Calculated maximum gap near the Fermi level and change in volume per atom of point defects in crystals that contain selenium

Here 7 point defects in crystals that contain selenium are set side by side by their maximum gap near the Fermi level and change in volume per atom. Every value was computed with r2SCAN+rVV10 using the unnamed plane-wave code.

| crystal | crystal structure | defect | max. gap near the Fermi level (eV) | change in volume (%) |
|---|---|---|---|---|
| Se | P3_121 | 11.1% Ge | 0.3 | -8.39 |
| PbSe | rock salt | 12.5% Na | 0.4 | -3.03 |
| Pb4SeS3 | Cmmm | 6.25% Al, +1.5% biaxial strain in the (001) plane | 0.5 | -1.45 |
| WSe2 | P6_3/mmc | Hf-doped, cell of 24 atoms | 0.7 | 1.65 |
| HfSe2 | CdI2 type | 5.56% In | 0.8 | -0.03 |
| Bi2SeO2 | I4/mmm | In-doped, cell of 25 atoms | 1.1 | -1.21 |
| BeCd3Se2S2 | Cmm2 | Cu-doped, cell of 32 atoms | 1.5 | 1.05 |

- The largest change in volume per atom in the table belongs to Hf-doped WSe2, at 1.65 %, while Se with 11.1% Ge sits at the other end with -8.39 %.
- There is a general trend linking the two properties. Crystals whose maximum gap near the Fermi level is larger mostly have a change in volume per atom that is larger too.
- The trend does not always hold. In-doped Bi2SeO2 has a larger maximum gap near the Fermi level than Hf-doped WSe2 (1.1 eV against 0.7 eV), yet its change in volume per atom is smaller: -1.21 % compared with 1.65 %.